Computed work function and mean nearest-neighbour distance of films that contain molybdenum

The table lists 9 films that contain molybdenum. For each, it gives the work function and mean nearest-neighbour distance. The values were calculated with r2SCAN in the unnamed code.

<table>
<tr><th>crystal</th><th>crystal structure</th><th>film</th><th>work function (eV)</th><th>mean nearest-neighbour distance (Å)</th></tr>
<tr><td>InMo3Te3(0001)</td><td>P6_3/m</td><td>6.9 Å</td><td>4.520</td><td>2.77</td></tr>
<tr><td>WMo(001)</td><td>Imma</td><td>13.5 Å</td><td>4.746</td><td>2.68</td></tr>
<tr><td>TiAl4Mo(001)</td><td>C2/m</td><td>18.1 Å</td><td>4.224</td><td>2.65</td></tr>
<tr><td>TaW3Mo(010)</td><td>Fmm2</td><td>4.5 Å</td><td>4.659</td><td>2.60</td></tr>
<tr><td>W3Mo(010)</td><td>Cmmm</td><td>4.5 Å</td><td>4.600</td><td>2.59</td></tr>
<tr><td>Zr3W2MoC6(11-20)</td><td>–</td><td>9 Å, Mo at the surface</td><td>3.666</td><td>2.14</td></tr>
<tr><td>NaMoO2(11-20)</td><td>R-3m</td><td>4.2 Å</td><td>2.252</td><td>2.11</td></tr>
<tr><td>VMoN2(11-20)</td><td>P6_3/mmc</td><td>5.6 Å</td><td>3.943</td><td>1.97</td></tr>
<tr><td>Co2MoB4(001)</td><td>–</td><td>12 Å, Co at the surface</td><td>5.062</td><td>1.92</td></tr>
</table>

We looked for a link between work function and mean nearest-neighbour distance. The table showed none that was clear.